What follows are the calculated defect formation energy and maximum shift of a host atom of 12 point defects in crystals that contain zinc. The method was MACE-MPA-0+D3(BJ), and the program was MACE.

| crystal | crystal structure | defect | defect formation energy (eV) | max. shift of a host atom (Å) |
|---|---|---|---|---|
| MgZn2CdO4 | P3m1 | H interstitial, cell of 49 atoms | 0.60 | 1.2 |
| Zn6Te2Se3S | P3m1 | Te vacancy (site 2 of 2), cell of 35 atoms | 2.90 | 0.8 |
| MgZnCd4Se6 | Pm | Se vacancy (site 2 of 6), cell of 23 atoms | 2.57 | 0.7 |
| Zn2SeS | R3m | S vacancy, cell of 27 atoms | 3.97 | 0.7 |
| ZnGeAs2 | I-42d | O interstitial, cell of 33 atoms | -1.10 | 0.5 |
| Zn5Te3S2 | R3m | H interstitial, cell of 31 atoms | 1.05 | 0.3 |
| ZnO | zinc blende | Zn interstitial, cell of 33 atoms | 6.30 | 0.2 |
| MgZn4O5 | R3m | O vacancy (site 2 of 5), cell of 29 atoms | 4.93 | 0.2 |
| MgZnSe2 | P3m1 | Zn vacancy (site 1 of 3), cell of 35 atoms | 3.14 | 0.2 |
| InGaZnO4 | R3m | Ag interstitial, cell of 29 atoms | 4.26 | 0.2 |
| ZnSnO3 | R32 | Zn vacancy, cell of 39 atoms | 4.71 | 0.2 |
| MgZnO2 | R-3m | O vacancy (next to 6 Mg), cell of 31 atoms | 7.39 | 0.0 |

The O vacancy in MgZnO2 has the highest defect formation energy in the table. The lowest belongs to the O interstitial in ZnGeAs2. The maximum shift of a host atom and the defect formation energy mostly pull in opposite directions. A larger maximum shift of a host atom usually comes with a lower defect formation energy. The tendency does not hold for the Te vacancy in Zn6Te2Se3S and the O interstitial in ZnGeAs2. Of the two, the Te vacancy in Zn6Te2Se3S has the larger maximum shift of a host atom, at 0.8 Å compared with 0.5 Å. But its defect formation energy of 2.90 eV is higher than the -1.10 eV of the O interstitial in ZnGeAs2. The tendency also breaks down for the S vacancy in Zn2SeS and the H interstitial in Zn5Te3S2. With 0.7 Å, the S vacancy in Zn2SeS has a larger maximum shift of a host atom than the H interstitial in Zn5Te3S2, which has 0.3 Å. Even so, the defect formation energy of the S vacancy in Zn2SeS is higher, at 3.97 eV versus 1.05 eV. On average, the defect formation energy is 4.70 eV for the 6 crystals that contain oxygen. For the rest, it is 2.09 eV. The defects are all neutral. Their energies are given for atoms exchanged with the pure elements.